## Crystals that contain molybdenum and their calculated density and mean nearest-neighbour distance

Below are the density and mean nearest-neighbour distance of 14 crystals that contain molybdenum. They were calculated with PBE+D3(BJ). The program was VASP. The mean atomic mass is fixed by the composition. It was not calculated.

| crystal | structure | density (g/cm³) | mean nearest-neighbour distance (Å) | mean atomic mass (u) |
|---|---|---|---|---|
| NbMo3S8 | Imm2 | 5.039 | 2.408 | 53 |
| NbMoSeS3 | P3m1 | 5.447 | 2.453 | 61 |
| Mo2SeS3 | P-6m2 | 5.692 | 2.432 | 61 |
| NbWMo2S8 | Pmm2 | 5.715 | 2.409 | 60 |
| NbWMo2S8 | Cm | 5.720 | 2.409 | 60 |
| HfMoS4 | Pm | 5.947 | 2.442 | 67 |
| TiMoSe4 | Pmma | 6.298 | 2.529 | 77 |
| TaMo2Se3S3 | P3m1 | 6.940 | 2.465 | 78 |
| VWMo2TeO7 | Cm | 7.011 | 2.063 | 56 |
| TaMo3Se8 | Imm2 | 7.598 | 2.540 | 92 |
| TaMoSe3S | P3m1 | 7.598 | 2.521 | 91 |
| WMo3Se8 | Imm2 | 7.723 | 2.529 | 92 |
| ReMoTe2S2 | P3m1 | 8.317 | 2.506 | 100 |
| WMoTe2Se2 | Pm | 8.625 | 2.612 | 115 |

The density ranges from 5.039 g/cm³ for NbMo3S8 to 8.625 g/cm³ for WMoTe2Se2. The table shows a tendency. The mean atomic mass mostly grows with the density.

VWMo2TeO7 and NbMoSeS3 form an exception. VWMo2TeO7 has the higher density of the two, with 7.011 g/cm³ against 5.447 g/cm³. Its mean atomic mass, however, is lower, with 56 u against 61 u. Why is NbMoSeS3 the less dense crystal? Its atoms are heavier than those of VWMo2TeO7. But they also occupy more space, with 18.495 Å³ per atom against 13.150 Å³. Density equals mean atomic mass over volume per atom. The larger volume outweighs the larger mass. Of the crystals in the table, 4 contain niobium. For these, the density averages 5.480 g/cm³. For the rest, it averages 7.175 g/cm³.